Listed below are 8 crystals of two elements together with their maximum zone-centre phonon frequency without LO shift, volume per atom and minimum optical phonon frequency, each obtained from a CHGNet 0.3.0 calculation in the chgnet package.

```
crystal   structure  max. phonon at Γ, no LO shift (cm⁻¹)  volume per atom (Å³)  min. optical phonon at Γ (cm⁻¹)
ScB2         P6/mmm                                568.80                  10.1                            280.2
MnFe         P4/mmm                                160.74                  10.5                            138.5
TaSi2          Fddd                                295.45                  14.7                             65.8
Mg3Cd    Cu3Au type                                177.28                  22.0                             49.7
SiGe         P2_1/m                                435.26                  22.1                             40.3
PdBi      NiAs type                                121.49                  23.2                             26.2
PtBi      NiAs type                                116.21                  23.6                            -53.6
LaAu2        P6/mmm                                 81.91                  24.6                             13.5
```

The largest volume per atom in the table belongs to LaAu2 (24.6 Å³). The smallest volume per atom belongs to ScB2 (10.1 Å³). Taken as a whole, the table suggests that a lower minimum optical phonon frequency usually accompanies a larger volume per atom. One departure from the trend involves LaAu2 and PtBi. The volume per atom is 24.6 Å³ for LaAu2 and 23.6 Å³ for PtBi, whereas the minimum optical phonon frequency is 13.5 cm⁻¹ and -53.6 cm⁻¹ respectively, so the minimum optical phonon frequency of LaAu2 is higher despite its larger volume per atom. By convention, imaginary phonon frequencies are reported here as negative numbers. Their presence indicates that the structure is unstable in the form considered.